### Computed electron affinity and mean nearest-neighbour distance of films that contain oxygen

The electron affinity and mean nearest-neighbour distance shown in the table for 9 films that contain oxygen are not measured but computed, using PBEsol as implemented in Quantum ESPRESSO 7.5.

```
crystal          crystal structure    film  electron affinity (eV)  mean nearest-neighbour distance (Å)
AlInO3(100)                   C2/m  12.6 Å                   4.150                                 1.85
TaNbO5(100)                 Pmn2_1   5.8 Å                   3.918                                 1.86
ScGaHgO4(11-20)                R3m   8.3 Å                   4.581                                 1.98
ScAuO2(10-10)             P6_3/mmc   5.6 Å                   3.000                                 2.01
ScInO3(0001)                   R-3  19.2 Å                   3.300                                 2.06
SrHfO3(001)                   Pnma  11.5 Å                   2.014                                 2.10
LaInO3(100)                   Pnma   5.9 Å                   3.163                                 2.14
SrCa3O4(010)                  C2/m   8.6 Å                   1.450                                 2.30
LaOF(11-20)                   R-3m   8.0 Å                   1.119                                 2.35
```

The two ends of the table in electron affinity are ScGaHgO4(11-20), with 4.581 eV, and LaOF(11-20), with 1.119 eV, the former having the largest electron affinity and the latter the smallest electron affinity. As a tendency, the crystals whose mean nearest-neighbour distance is larger show a smaller electron affinity, even if a few do not fit. A counterexample is provided by ScGaHgO4(11-20), whose mean nearest-neighbour distance of 1.98 Å is larger than the 1.85 Å of AlInO3(100), while its electron affinity (4.581 eV) is nevertheless larger than the 4.150 eV of AlInO3(100).